Each row of the table is one of 13 point defects in crystals that contain oxygen. The columns give the change in volume per atom and distance to the site's neighbours from r2SCAN calculations. VASP was used for all of them.

```
crystal    crystal structure                      defect  change in volume (%)  mean distance to neighbours (Å)
SnO2                  rutile                      25% Ge                 42.42                            2.565
SiO2                  rutile                      25% Na                 21.92                            2.136
Si3SnO8                 Cmmm  Ag-doped, cell of 24 atoms                  7.63                            2.032
K2CaC2O6                R-3m                      25% Al                  6.10                            1.670
NiN2O6                  Pa-3   P-doped, cell of 36 atoms                  3.32                            1.469
ZrO2                I4_1/amd  Cl-doped, cell of 30 atoms                  2.66                            2.539
ScPO4               I4_1/amd  As-doped, cell of 36 atoms                  1.91                            1.679
SnSiO4                  Cmmm                     12.5% N                  1.83                            2.064
ReO3               ReO3 type                    11.1% Ta                  1.10                            1.950
SrHfO3                  Cmcm                     8.33% N                  1.05                            2.156
KRu2BiO6                Imm2                     16.7% N                  0.40                            1.781
ScAl2BiO6                 R3  Cd-doped, cell of 40 atoms                 −1.21                            2.375
BaZrO3      cubic perovskite                      25% Ta                 −1.87                            2.026
```

The distance to the site's neighbours does not follow the change in volume per atom in any clear way. Neither rises nor falls with the other. The mean change in volume per atom is 17.29 % for the 3 crystals that contain tin. It is 3.54 % for the others. SnO2 with 25% Ge has the largest change in volume per atom here, 42.42 %. BaZrO3 with 25% Ta has the smallest, −1.87 %.